Calculated volume per atom, shear modulus and bulk modulus of crystals of space group Fd-3m

We report the volume per atom, shear modulus and bulk modulus of 12 crystals of space group Fd-3m, calculated at the MACE-MPA-0 level with MACE.

\begin{tabular}{lrrr}
\hline
crystal & volume per atom (Å³) & shear modulus (GPa) & bulk modulus (GPa) \\
\hline
LiInTe2 & 27.5 & 17.12 & 30 \\
RbOs2Se6 & 28.0 & 15.55 & 38 \\
CsAlS2 & 33.7 & 10.05 & 38 \\
CsSe2O6 & 13.9 & 66.79 & 100 \\
Ta2Ge2O7 & 13.2 & 79.64 & 147 \\
Nb2Cd2O7 & 13.4 & 73.05 & 152 \\
Hg2Ir2O7 & 12.7 & 66.26 & 160 \\
Sn3N4 & 13.3 & 78.67 & 163 \\
Lu2Zr2O7 & 13.0 & 87.05 & 166 \\
TiNbN2 & 10.2 & 128.26 & 288 \\
NiIr & 13.0 & 135.53 & 290 \\
TaNbC2 & 11.3 & 198.70 & 361 \\
\hline
\end{tabular}

A higher bulk modulus is, for the most part, accompanied by a higher shear modulus. Hg2Ir2O7 and Ta2Ge2O7 run counter to this tendency. The bulk modulus of Hg2Ir2O7 (160 GPa) exceeds that of Ta2Ge2O7 (147 GPa), whereas the shear modulus of Hg2Ir2O7 (66.26 GPa) is lower than that of Ta2Ge2O7 (79.64 GPa).